## Surface energy and mean nearest-neighbour distance for a set of films that contain cobalt

The table lists the surface energy and mean nearest-neighbour distance of 9 films that contain cobalt, all calculated with PET-OMat-S in UPET.

| crystal | crystal structure | film | surface energy (J/m²) | mean nearest-neighbour distance (Å) |
|---|---|---|---|---|
| CoWSi(100) | Pnma | 12.0 Å | 3.22 | 2.3424 |
| CoNi(11-20) | WC type | 4.9 Å | 2.50 | 2.3874 |
| Fe3Co2(010) | Fmmm | 7.9 Å | 2.35 | 2.4223 |
| HfCoNiSi2(100) | P4/nmm | 5.5 Å | 2.25 | 2.3272 |
| Fe3CoNiPd(010) | Cm | 5.4 Å | 2.18 | 2.4350 |
| AlCoNiRu(110) | F-43m | 4.1 Å | 1.97 | 2.4570 |
| NbCoSn(110) | half-Heusler | 6.2 Å | 1.92 | 2.5282 |
| AlCo2Pt(110) | Pmmm | 8.5 Å | 1.46 | 2.4672 |
| InCo(110) | CsCl type | 4.3 Å | 1.00 | 2.6747 |

In most cases, a larger mean nearest-neighbour distance went with a lower surface energy. The tendency did not hold for CoNi(11-20) and HfCoNiSi2(100). CoNi(11-20) had a mean nearest-neighbour distance of 2.3874 Å and a surface energy of 2.50 J/m², while HfCoNiSi2(100) had 2.3272 Å and 2.25 J/m², so the larger mean nearest-neighbour distance came with the higher surface energy. The calculated mean nearest-neighbour distance was largest for InCo(110) (2.6747 Å) and smallest for HfCoNiSi2(100) (2.3272 Å).